Crystals of four elements: volume per atom and band gap on the k-point mesh

For 10 crystals of four elements, we calculated the volume per atom and band gap on the k-point mesh with PBE+U, using VASP 6.6.1, and collect the results here. Gaps under 0.1 eV are given as zero. No calculation is needed for the mean atomic mass, which the formula fixes.

```
crystal      structure  mean atomic mass (u)  volume per atom (Å³)  gap on the k-point mesh (eV)
Gd2Er3Sn2P        Amm2                   136                 26.60                          0.00
VTl4HgO5          Cmcm                   104                 19.46                          0.72
KMnNiF6           Imma                    30                 15.49                          1.86
EuMn2SiC          Cmcm                    60                 14.68                          0.00
LiMnSn2F11        C2/m                    34                 14.16                          2.10
K3Ti7FeO17          Cm                    28                 13.18                          2.38
VCr2P2O8        P2_1/c                    27                 12.53                          2.47
BaHo2Ni2O7        C2/m                    58                 12.37                          0.00
MgMn7Cr4O16         C2                    31                 11.37                          1.38
Li4Co3BiO8        C2/m                    34                 10.01                          0.00
```

Crystals with a larger band gap on the k-point mesh tend to have a lower mean atomic mass. Despite a band gap on the k-point mesh of 0.72 eV, larger than the 0.00 eV of Li4Co3BiO8, VTl4HgO5 has a mean atomic mass of 104 u, which is higher than the 34 u of Li4Co3BiO8. These results say nothing about whether each crystal can be made, and some are known only on paper.